Crystals that contain carbon, calculated densities of states near the Fermi level

The following values of densities of states near the Fermi level were calculated for 11 crystals that contain carbon with PW91, using FLEUR. The geometries used here had been relaxed with PBEsol. The mean atomic mass is derived from the formula of each crystal and is not a calculated quantity.

<table>
<tr><th>crystal</th><th>DOS within 0.2 eV of the Fermi level (states/eV per atom)</th><th>mean atomic mass (u)</th></tr>
<tr><td>TaC (WC type)</td><td>0.81</td><td>96.48</td></tr>
<tr><td>Hf2Mo2CN (Cmmm)</td><td>0.60</td><td>95.82</td></tr>
<tr><td>LaRuC (P4/nmm)</td><td>0.94</td><td>84.00</td></tr>
<tr><td>HfWMoC3 (P3m1)</td><td>0.47</td><td>82.39</td></tr>
<tr><td>TiTaNbC3 (I4mm)</td><td>0.33</td><td>59.63</td></tr>
<tr><td>Nb2AlC (P6_3/mmc)</td><td>0.40</td><td>56.20</td></tr>
<tr><td>TiMoC (P3m1)</td><td>0.62</td><td>51.94</td></tr>
<tr><td>TiSnC2 (R-3m)</td><td>0.21</td><td>47.65</td></tr>
<tr><td>TiRuCN (P3m1)</td><td>0.47</td><td>43.74</td></tr>
<tr><td>BaNa4CS (P-6m2)</td><td>0.31</td><td>39.05</td></tr>
<tr><td>Ti2NbC2N (I4mm)</td><td>0.35</td><td>37.78</td></tr>
</table>

Of the crystals listed, LaRuC has the highest density of states near the Fermi level (0.94 states/eV per atom) and TiSnC2 the lowest density of states near the Fermi level (0.21 states/eV per atom). In most cases, a higher mean atomic mass goes with a higher density of states near the Fermi level.

The tendency does not hold for TiTaNbC3 and TiRuCN. The mean atomic mass of TiTaNbC3 is higher, 59.63 u against 43.74 u, but its density of states near the Fermi level, 0.33 states/eV per atom, is lower than that of TiRuCN, 0.47 states/eV per atom. The mean density of states near the Fermi level is 0.36 states/eV per atom among the 3 crystals that contain niobium and 0.55 states/eV per atom among the others.